# Calculated volumes per atom of crystals of space group P-4m2 that contain oxygen

We calculated the volumes per atom of 12 crystals of space group P-4m2 that contain oxygen with PET-OMat-S. The calculations were run in UPET 0.3.1. The results are in the table. Unlike the other columns, the mean atomic mass is not calculated. It is taken from the formula.

```
crystal        volume per atom (Å³)  mean atomic mass (u)
ZrV3O8                       12.261                  31.0
Zr2HfGeO8                    11.286                  46.8
Hf4TiSi2GeO16                11.535                  47.8
Zr2TaNbO8                    11.187                  48.7
Zr2HfMoO8                    11.120                  48.7
Ta2NbSiO8                    10.676                  50.9
LuNbO4                       11.417                  55.3
ZrHfO4                       11.400                  55.6
YTaO4                        11.664                  55.6
NbBiO4                       12.846                  61.0
Hf3GeO8                      11.128                  61.3
Cu3SnO                       14.944                  65.1
```

Of all the crystals, Cu3SnO has the largest volume per atom (14.944 Å³). Ta2NbSiO8 has the smallest volume per atom (10.676 Å³). There is no clear trend between mean atomic mass and volume per atom in this set of crystals.